## Calculated maximum shift of a host atom and density of states near the Fermi level of point defects in crystals that contain nitrogen

Calculated with r2SCAN in the unnamed code, the maximum shift of a host atom and density of states near the Fermi level of 7 point defects in crystals that contain nitrogen are collected in the table below.

```
crystal,crystal structure,defect,max. shift of a host atom (Å),DOS within 0.4 eV of the Fermi level (states/eV per atom)
Hf2CN,P-3m1,"N-on-C antisite, cell of 36 atoms",0.036,0.26
Nb2CN,Pmm2,"C-on-N antisite, cell of 32 atoms",0.014,0.53
Zr7HfN8,C2/m,"H interstitial, cell of 33 atoms",0.130,0.31
Sc8N5,R-3m,"Sc interstitial, cell of 53 atoms",0.332,0.40
Ti2InN,P6_3/mmc,"In-on-Ti antisite, cell of 32 atoms",0.135,0.49
Hf4BN3,Pm-3m,"B vacancy, cell of 31 atoms",0.038,0.27
HfTi4N5,R-3m,"Ti-on-Hf antisite, cell of 40 atoms",0.037,0.40
```

Of all entries, the Sc interstitial in Sc8N5 shows the largest maximum shift of a host atom and the C-on-N antisite in Nb2CN the smallest, with 0.332 Å and 0.014 Å respectively. The maximum shift of a host atom gives no clear indication of the density of states near the Fermi level here. Averaged over the 4 crystals that contain hafnium, the maximum shift of a host atom comes to 0.060 Å. For the others the mean is 0.160 Å.